Table entries give the net spin moment per atom and density of states near the Fermi level for 11 films that contain cobalt. These values come from RPBE calculations carried out in SIESTA. The crystal structures had been relaxed with PBEsol before these calculations.

<table>
<tr><th>crystal</th><th>crystal structure</th><th>film</th><th>net moment per atom (μB)</th><th>DOS within 0.2 eV of the Fermi level (states/eV per atom)</th></tr>
<tr><td>CoMoSi(110)</td><td>half-Heusler</td><td>5.8 Å</td><td>0.0</td><td>0.6</td></tr>
<tr><td>CoCu5(001)</td><td>P2/m</td><td>12.4 Å</td><td>0.2</td><td>0.7</td></tr>
<tr><td>Fe2Co(010)</td><td>Fmmm</td><td>9.9 Å</td><td>2.3</td><td>0.7</td></tr>
<tr><td>FeCo(010)</td><td>Cmmm</td><td>8.0 Å</td><td>2.2</td><td>0.8</td></tr>
<tr><td>AlCo(001)</td><td>–</td><td>12 Å, Al at the surface</td><td>0.2</td><td>0.9</td></tr>
<tr><td>CoNiPd(11-20)</td><td>P3m1</td><td>5.2 Å</td><td>1.0</td><td>1.2</td></tr>
<tr><td>Co4Rh(110)</td><td>I4/m</td><td>7.9 Å</td><td>1.6</td><td>1.2</td></tr>
<tr><td>CoNiCu(11-20)</td><td>P3m1</td><td>3.7 Å</td><td>0.8</td><td>1.2</td></tr>
<tr><td>CoIrRu(0001)</td><td>–</td><td>13 Å, Co at the surface</td><td>0.6</td><td>1.3</td></tr>
<tr><td>CoIr(001)</td><td>C2/m</td><td>12.9 Å</td><td>0.8</td><td>1.4</td></tr>
<tr><td>CoNiRu(001)</td><td>P2_1/m</td><td>12.3 Å</td><td>0.7</td><td>1.6</td></tr>
</table>

No clear trend connects the net spin moment per atom with the density of states near the Fermi level here.